**A table of lattice parameter a, density and formation energy for crystals of space group I-4**

In this example we consider 7 crystals of space group I-4. For each of them the lattice parameter a, density and formation energy were calculated at the N12 level using VASP, and the results are collected in the following table.

```
crystal	a (Å)	density (g/cm³)	formation energy (eV/atom)
Zr2SiGeO8	4.773	5.72	-2.8587
Zr2TiGeO8	4.887	5.73	-2.9072
Zr2GeSnO8	4.961	6.43	-2.5531
Al2AgAuS4	5.607	4.95	-0.5706
AlAgSiS4	5.671	3.21	-0.6543
LiGa2AgSe4	5.912	4.96	-0.6325
CaMgInAgSe4	6.251	4.37	-0.8191
```

Of the crystals in the table, CaMgInAgSe4 has the largest lattice parameter a, 6.251 Å, and Zr2SiGeO8 has the smallest, 4.773 Å. There is a general tendency for the lattice parameter a to be smaller where the density is higher. The trend does not hold for Zr2GeSnO8 and Zr2SiGeO8. Although the density of Zr2GeSnO8 is higher (6.43 g/cm³ compared with 5.72 g/cm³), its lattice parameter a of 4.961 Å is larger than the 4.773 Å of Zr2SiGeO8. Averaged over the 3 crystals that contain germanium, the lattice parameter a comes to 4.874 Å, compared with 5.860 Å for the others.